### Crystals that contain oxygen, with band gaps

We calculated the band gaps of 6 crystals that contain oxygen with LDA, using Quantum ESPRESSO. The table collects the results. Before these calculations, the structures had been relaxed with PBEsol. Unlike the other columns, the mean atomic mass is taken from the formula alone.

```json
[
  {"crystal": "HfPbO3", "structure": "P4mm", "band gap (eV)": 2.19, "mean atomic mass (u)": 86.74},
  {"crystal": "SnO2", "structure": "Pbcn", "band gap (eV)": 1.18, "mean atomic mass (u)": 50.24},
  {"crystal": "ZrSnPb2O6", "structure": "Cm", "band gap (eV)": 2.51, "mean atomic mass (u)": 72.03},
  {"crystal": "Ba2HfNbO6", "structure": "P4/mmm", "band gap (eV)": 0.00, "mean atomic mass (u)": 64.21},
  {"crystal": "NbO2", "structure": "P4_2/mnm", "band gap (eV)": 0.00, "mean atomic mass (u)": 41.63},
  {"crystal": "AgReO4", "structure": "I4_1/a", "band gap (eV)": 1.78, "mean atomic mass (u)": 59.68}
]
```

Crystals with a larger band gap mostly have a higher mean atomic mass too. Compare SnO2 and Ba2HfNbO6. The band gap of SnO2 is larger, 1.18 eV against 0.00 eV, but its mean atomic mass is lower: 50.24 u against 64.21 u.